Calculations with HSE06 in the unnamed plane-wave code give the band gap and ionisation energy of 8 films that contain cadmium, collected in the table. Prior relaxation of the structures used PBE.

| crystal | crystal structure | film | band gap (eV) | ionisation energy (eV) |
|---|---|---|---|---|
| MgZn3Cd2O6(100) | C2 | 15.2 Å | 2.22 | 6.604 |
| Cd2Hg2SeS3(11-20) | P3m1 | 10.7 Å | 2.08 | 6.178 |
| In4CdAs4S(11-20) | R3m | 8.7 Å | 1.46 | 5.444 |
| Cd5Te4Se(11-20) | R3m | 9.2 Å | 2.09 | 5.902 |
| Mg3Zn4Cd2O9(010) | – | 15 Å, Cd at the surface | 2.27 | 6.025 |
| CdTe(10-10) | wurtzite | 12.1 Å | 1.97 | 5.802 |
| ZnCd4Te5(100) | Imm2 | 9.2 Å | 2.21 | 5.821 |
| MgCd3O4(010) | Cm | 8.9 Å | 2.22 | 6.579 |

The highest ionisation energy belongs to MgZn3Cd2O6(100) (6.604 eV), the lowest to In4CdAs4S(11-20) (5.444 eV). In most cases, the ionisation energy is higher where the band gap is larger. ZnCd4Te5(100) departs from this trend: its band gap of 2.21 eV exceeds the 2.08 eV of Cd2Hg2SeS3(11-20), yet its ionisation energy of 5.821 eV is lower than the 6.178 eV of Cd2Hg2SeS3(11-20). A mean ionisation energy of 6.403 eV is found for the 3 crystals that contain oxygen, against 5.829 eV for all others.